The minimum direct gaps of crystals of space group P4/mmm

The table below lists the minimum direct gaps of 7 crystals of space group P4/mmm, as calculated with LAK in VASP 6.6.1. Before these calculations, the structures were relaxed with r2SCAN. The mean atomic mass follows from the formula of each crystal and is not among the calculated results.

| crystal | mean atomic mass (u) | minimum direct gap (eV) |
|---|---|---|
| WMoO6 | 47 | 0.7 |
| ZrTiPb2O6 | 65 | 2.2 |
| ScTaPb2O6 | 74 | 2.7 |
| NaLaTi2O6 | 35 | 2.9 |
| ZrHfO4 | 56 | 4.0 |
| NaLaZr2O6 | 44 | 4.1 |
| NaLaHf2O6 | 61 | 4.6 |

Of all the crystals listed, NaLaHf2O6 has the largest minimum direct gap (4.6 eV) and WMoO6 the smallest (0.7 eV). The mean atomic mass and the minimum direct gap of these crystals do not appear to be related in any clear way.

Along NaLaTi2O6 2.9 eV, NaLaZr2O6 4.1 eV, NaLaHf2O6 4.6 eV, where one element moves down its group while the rest stay the same, the minimum direct gap increases step by step. Averaged over the 3 crystals that contain lanthanum, the minimum direct gap is 3.9 eV. Over the remaining crystals it is 2.4 eV.